This table covers 7 crystals of space group P4/mmm that contain tungsten. Its columns give the density, volume per atom and Fermi velocity. The numbers come from AM05 calculations run in SIESTA 5.4.2. Note the mean atomic mass in the table. It depends only on the formula and is not a calculation result.

| crystal | mean atomic mass (u) | density (g/cm³) | volume per atom (Å³) | mean Fermi velocity (×10⁵ m/s) |
|---|---|---|---|---|
| TiAlW2 | 111 | 11.901 | 15.44 | 4.19 |
| TiW | 116 | 11.986 | 16.05 | 3.67 |
| NiW | 121 | 15.607 | 12.90 | 3.94 |
| NbW | 138 | 13.614 | 16.88 | 7.45 |
| WMo | 140 | 14.642 | 15.87 | 6.72 |
| HfW | 181 | 16.552 | 18.17 | 4.85 |
| TaW | 182 | 17.901 | 16.92 | 6.75 |

Which crystal has the largest volume per atom? The answer is HfW, with 18.17 Å³. The smallest volume per atom is found for NiW, with 12.90 Å³. Now compare the volume per atom with the mean atomic mass. Crystals with a larger volume per atom mostly have a higher mean atomic mass as well. This is a tendency, not a strict rule. The trend has exceptions, and TiAlW2 and NiW are one example. TiAlW2 has a larger volume per atom than NiW (15.44 Å³ versus 12.90 Å³). Still, the mean atomic mass of TiAlW2 is lower (111 u versus 121 u). Compare NbW and TaW. Their volume per atom is almost the same, 16.88 Å³ and 16.92 Å³. Their mean atomic mass is clearly different, 138 u and 182 u.